### Crystals of space group R3m: calculated formation energy, elastic constant C33 and elastic constant C13

For 12 crystals of space group R3m, the formation energy, elastic constant C33 and elastic constant C13 given below were obtained from SevenNet-0+D3(BJ) calculations performed with SevenNet.

```json
[
  {"crystal": "MgZn6O7", "formation energy (eV/atom)": -1.6537, "C33 (GPa)": 214.9, "C13 (GPa)": 92.0},
  {"crystal": "ZnGaTlO4", "formation energy (eV/atom)": -1.3923, "C33 (GPa)": 205.8, "C13 (GPa)": 124.4},
  {"crystal": "Al2SeS", "formation energy (eV/atom)": -0.7804, "C33 (GPa)": 31.3, "C13 (GPa)": -1.8},
  {"crystal": "NbSbN2Cl2", "formation energy (eV/atom)": -0.6516, "C33 (GPa)": 49.0, "C13 (GPa)": 29.6},
  {"crystal": "Ga4TeSeS2", "formation energy (eV/atom)": -0.5443, "C33 (GPa)": 27.1, "C13 (GPa)": 8.1},
  {"crystal": "InSe", "formation energy (eV/atom)": -0.5014, "C33 (GPa)": 21.9, "C13 (GPa)": 11.9},
  {"crystal": "BiSb3Te3Se3", "formation energy (eV/atom)": -0.2603, "C33 (GPa)": 51.7, "C13 (GPa)": 34.5},
  {"crystal": "InSb3Te4Se2", "formation energy (eV/atom)": -0.2535, "C33 (GPa)": 52.0, "C13 (GPa)": 34.7},
  {"crystal": "BiSbTe2Se", "formation energy (eV/atom)": -0.2350, "C33 (GPa)": 51.6, "C13 (GPa)": 32.5},
  {"crystal": "InCdAsTe", "formation energy (eV/atom)": -0.2284, "C33 (GPa)": 68.8, "C13 (GPa)": 33.5},
  {"crystal": "GaIn4P5", "formation energy (eV/atom)": -0.1948, "C33 (GPa)": 107.4, "C13 (GPa)": 44.4},
  {"crystal": "SbAsTeSe2", "formation energy (eV/atom)": -0.1425, "C33 (GPa)": 62.3, "C13 (GPa)": 41.1}
]
```

The formation energy and the elastic constant C13 appear to be unrelated in this table. The 6 crystals that contain tellurium have a mean formation energy of −0.2773 eV/atom, compared with −0.8624 eV/atom for the remainder. Among the crystals considered, SbAsTeSe2 has the highest formation energy (−0.1425 eV/atom) and MgZn6O7 the lowest (−1.6537 eV/atom).